Density of states near the Fermi level and lattice parameter a across crystals of space group Pmn2_1 that contain silicon

The table lists the density of states near the Fermi level and lattice parameter a of 16 crystals of space group Pmn2_1 that contain silicon, all calculated with PBEsol in GPAW.

| crystal | DOS within 0.2 eV of the Fermi level (states/eV per atom) | a (Å) |
|---|---|---|
| ZrPtSi2 | 0.28 | 4.070 |
| HfNiSiGe | 0.33 | 3.882 |
| TiRuSi2 | 0.62 | 3.833 |
| ZrMnSi2 | 0.42 | 3.830 |
| TiNiSiGe | 0.33 | 3.814 |
| TiCoSiGe | 0.55 | 3.807 |
| Hf2GaSi | 0.46 | 3.740 |
| Pt2SiGe | 0.23 | 3.638 |
| PdPtSiGe | 0.25 | 3.570 |
| NiIrSiGe | 0.19 | 3.507 |
| CoPtSiGe | 0.22 | 3.489 |
| CoPdSiGe | 0.34 | 3.322 |
| ZrSiSnC | 0.56 | 3.218 |
| SiSnPbC | 0.37 | 3.179 |
| SnGeSiC | 0.29 | 3.100 |
| Fe2SiGe | 0.81 | 3.019 |

Across the table, the density of states near the Fermi level and the lattice parameter a appear unrelated. Of all entries, Fe2SiGe shows the highest density of states near the Fermi level (0.81 states/eV per atom), while NiIrSiGe shows the lowest (0.19 states/eV per atom).